# Calculated band gap on the k-point mesh and net spin moment per atom of crystals that contain phosphorus

Listed here are band gap on the k-point mesh and net spin moment per atom for 13 crystals that contain phosphorus. The values were obtained from calculations with PBE+U in VASP. Gaps under 0.1 eV are given as zero.

| crystal | gap on the k-point mesh (eV) | net moment per atom (μB) |
|---|---|---|
| Gd2AlAu7P3 (I-4m2) | 0.00 | 0.00 |
| Co3PO4F3 (R3) | 3.15 | 0.00 |
| NaVPO4 (C2/c) | 2.52 | 0.00 |
| CoP2O4 (P4_2/mbc) | 1.87 | 0.00 |
| Ni3PO4F3 (R3) | 3.84 | 0.00 |
| KCoP2O7 (P-1) | 1.03 | 0.00 |
| Mg2CrP2O9 (Iba2) | 0.91 | 0.14 |
| GdCo8P5 (Pmmn) | 0.00 | 0.55 |
| BaEuGe4P4 (P4_2mc) | 0.38 | 0.70 |
| Gd2Ni7P4 (Pmn2_1) | 0.00 | 1.10 |
| GdMnP (P-62m) | 0.00 | 1.38 |
| EuGa2P2 (P2/m) | 0.37 | 1.40 |
| Gd3InP3 (Pnma) | 0.00 | 3.12 |

Crystals with a larger band gap on the k-point mesh mostly have a smaller net spin moment per atom. Not all crystals follow this pattern. For BaEuGe4P4, the band gap on the k-point mesh is 0.38 eV and thus larger than the 0.00 eV of Gd2AlAu7P3, while the net spin moment per atom of BaEuGe4P4 (0.70 μB) is larger than that of Gd2AlAu7P3 (0.00 μB).

Against the tendency as well, a net spin moment per atom of 1.40 μB is computed for EuGa2P2, which is larger than the 0.55 μB of GdCo8P5, although the band gap on the k-point mesh of EuGa2P2 (0.37 eV) is larger than that of GdCo8P5 (0.00 eV). The mean band gap on the k-point mesh is 2.22 eV for the 6 crystals that contain oxygen and 0.11 eV for all others.